Cobalt-doped crystals: calculated substitution energy and maximum atomic spin moment

This table gives the substitution energy and maximum atomic spin moment of 8 cobalt-doped crystals, as obtained from PBEsol calculations carried out in Quantum ESPRESSO 7.5.

\begin{tabular}{lrrrr}
\hline
crystal & crystal structure & defect & substitution energy (eV) & max. spin moment of an atom (μB) \\
\hline
FeAs2 & Pnnm & Co-doped, cell of 24 atoms & -0.008 & 0.45 \\
RuSb2 & Pnnm & Co-doped, cell of 24 atoms & 0.383 & 0.72 \\
VCu3Se4 & P-43m & Co-doped, cell of 32 atoms & 0.502 & 1.55 \\
GaCuSe2 & I-42d & Co-doped, cell of 32 atoms & 1.081 & 1.65 \\
AlAgS2 & I-42d & Co-doped, cell of 32 atoms & 1.158 & 1.67 \\
LiNbO3 & R3c & Co-doped, cell of 40 atoms & 3.827 & 1.99 \\
ZnO & zinc blende & Co-doped, cell of 32 atoms & 1.950 & 2.33 \\
AlF3 & R-3c & Co-doped, cell of 32 atoms & 7.909 & 3.01 \\
\hline
\end{tabular}

At the two ends of the range in substitution energy are Co-doped AlF3, with 7.909 eV, and Co-doped FeAs2, with -0.008 eV. Looking down the table, one sees that the substitution energy mostly follows the maximum atomic spin moment: crystals with a larger maximum atomic spin moment usually have a higher substitution energy. A comparison of Co-doped ZnO with Co-doped LiNbO3 runs against this tendency: Co-doped ZnO has a larger maximum atomic spin moment (2.33 μB against 1.99 μB), and yet its substitution energy, 1.950 eV, is lower than the 3.827 eV of Co-doped LiNbO3.

Defect energies are for neutral defects, with atoms exchanged with the pure elements.